# Indium interstitials in crystals that contain indium: defect formation energy, maximum shift of a host atom and density of states near the Fermi level

We look at the defect formation energy, maximum shift of a host atom and density of states near the Fermi level of 9 indium interstitials in crystals that contain indium. The numbers are calculated, not measured. The method is PBEsol, and the program is VASP.

```
crystal    crystal structure                             defect  defect formation energy (eV)  max. shift of a host atom (Å)  DOS within 0.4 eV of the Fermi level (states/eV per atom)
Na3In2Ag               Fd-3m  In interstitial, cell of 25 atoms                         0.656                            2.5                                                       0.34
LiInO                 P4/mmm  In interstitial, cell of 25 atoms                         0.041                            1.9                                                       0.15
Mg3In             Cu3Au type  In interstitial, cell of 33 atoms                         2.155                            0.4                                                       0.38
Mg5In                  P-62m  In interstitial, cell of 37 atoms                         2.263                            2.6                                                       0.39
In3As2N                 P3m1  In interstitial, cell of 25 atoms                         1.183                            1.1                                                       0.16
ScAlInAs3               P3m1  In interstitial, cell of 25 atoms                         1.332                            2.2                                                       0.31
In3Bi2Sb                Pmm2  In interstitial, cell of 25 atoms                         1.034                            1.6                                                       0.38
In3Sb2As               P-3m1  In interstitial, cell of 25 atoms                         0.776                            0.8                                                       0.37
GaInSbP                  R3m  In interstitial, cell of 29 atoms                         0.933                            2.6                                                       0.17
```

For these crystals, the density of states near the Fermi level and the maximum shift of a host atom appear unrelated. The defects are neutral. Their energies are for atoms exchanged with the pure elements.